Results for crystals of space group R3 that contain oxygen: elastic constant C11, volume per atom, maximum zone-centre phonon frequency without LO shift and minimum optical phonon frequency

For 19 crystals of space group R3 that contain oxygen, the elastic constant C11, volume per atom, maximum zone-centre phonon frequency without LO shift and minimum optical phonon frequency were calculated with MACE-MPA-0, using MACE, and are collected in the table.

| crystal | C11 (GPa) | volume per atom (Å³) | max. phonon at Γ, no LO shift (cm⁻¹) | min. optical phonon at Γ (cm⁻¹) |
|---|---|---|---|---|
| CsNiP3O9 | 79.3 | 16.6 | 1190 | 30 |
| AlBi3O6 | 125.1 | 14.7 | 586 | 69 |
| LaSc2InO6 | 252.0 | 14.6 | 586 | 71 |
| La2LuAlO6 | 232.9 | 14.0 | 582 | 118 |
| LaSc3O6 | 266.7 | 13.0 | 619 | 111 |
| MnCdSn2O6 | 252.9 | 13.0 | 578 | 111 |
| InCuSn2O6 | 236.6 | 12.8 | 565 | 79 |
| Hf2ZnCdO6 | 259.1 | 12.7 | 622 | 99 |
| CdCuSn2O6 | 218.4 | 12.6 | 552 | 101 |
| LaSc2AlO6 | 268.9 | 12.2 | 653 | 80 |
| LaYAl2O6 | 284.0 | 12.0 | 684 | 124 |
| Li2VBiO6 | 170.7 | 11.3 | 713 | 114 |
| Sc3AlO6 | 320.7 | 11.1 | 642 | 203 |
| LiAlSn2O6 | 265.0 | 10.9 | 659 | 139 |
| Na3TaH6O7 | 56.7 | 10.4 | 3177 | 117 |
| LaAl3O6 | 364.7 | 10.3 | 741 | 131 |
| Mg2HfSiO6 | 319.2 | 10.3 | 696 | 167 |
| MgHfAl2O6 | 337.1 | 10.0 | 691 | 183 |
| ZnCuGe2O6 | 323.7 | 10.0 | 634 | 121 |

Where the minimum optical phonon frequency is higher, the volume per atom is usually smaller. Not all crystals follow this pattern. For La2LuAlO6, the minimum optical phonon frequency is 118 cm⁻¹ and thus higher than the 80 cm⁻¹ of LaSc2AlO6, while the volume per atom of La2LuAlO6 (14.0 Å³) is larger than that of LaSc2AlO6 (12.2 Å³). Averaged over the 3 crystals that contain hafnium, the minimum optical phonon frequency is 150 cm⁻¹. The remaining crystals average 107 cm⁻¹. At the top of the range in minimum optical phonon frequency stands Sc3AlO6 with 203 cm⁻¹. At the bottom stands CsNiP3O9 with 30 cm⁻¹.